The mean nearest-neighbour distance, maximum zone-centre phonon frequency without LO shift, effective electron mass and minimum optical phonon frequency reported here for 13 crystals that contain boron are calculated values. I obtained them with r2SCAN+rVV10, as implemented in VASP, and list them in the table.

```
crystal	mean nearest-neighbour distance (Å)	max. phonon at Γ, no LO shift (cm⁻¹)	electron mass (mₑ)	min. optical phonon at Γ (cm⁻¹)
MgAgBO3 (P6_3/mmc)	1.6942	1226.6	0.361	-201.32
B2Te3 (R-3c)	2.1708	674.5	0.215	26.99
BAs (P-6m2)	1.9440	849.0	0.348	27.82
B2Se3 (R-3c)	1.9579	768.2	0.329	31.69
B2O3 (R-3c)	1.3676	1291.9	0.684	42.85
B2S3 (R-3c)	1.8181	874.7	0.380	46.87
BP (P6_3/mmc)	1.8471	984.4	0.432	49.08
BN (P6_3/mmc)	1.4441	1367.8	0.544	54.36
InBSbP (R3m)	2.1936	684.8	0.312	66.21
RbMgBO3 (P6_3/mmc)	1.7432	1132.7	0.415	94.20
KMgBO3 (P6_3/mmc)	1.7169	1191.5	0.456	139.16
BN (R3m)	1.4446	1364.0	0.483	761.77
BN (Fmm2)	1.4442	1363.9	0.456	765.48
```

The effective electron mass ranges from 0.215 mₑ for B2Te3 to 0.684 mₑ for B2O3. The effective electron mass and the mean nearest-neighbour distance broadly run against each other in this table. A larger effective electron mass usually comes with a smaller mean nearest-neighbour distance. The trend breaks down for BP relative to MgAgBO3. Its effective electron mass is larger, at 0.432 mₑ against 0.361 mₑ, but its mean nearest-neighbour distance is larger, at 1.8471 Å against 1.6942 Å. Averaged over the 3 crystals that contain nitrogen, the effective electron mass is 0.494 mₑ. For the other crystals the mean is 0.393 mₑ. In the phonon table, I list imaginary frequencies as negative numbers. Any negative entry therefore indicates that the structure is not stable in this form.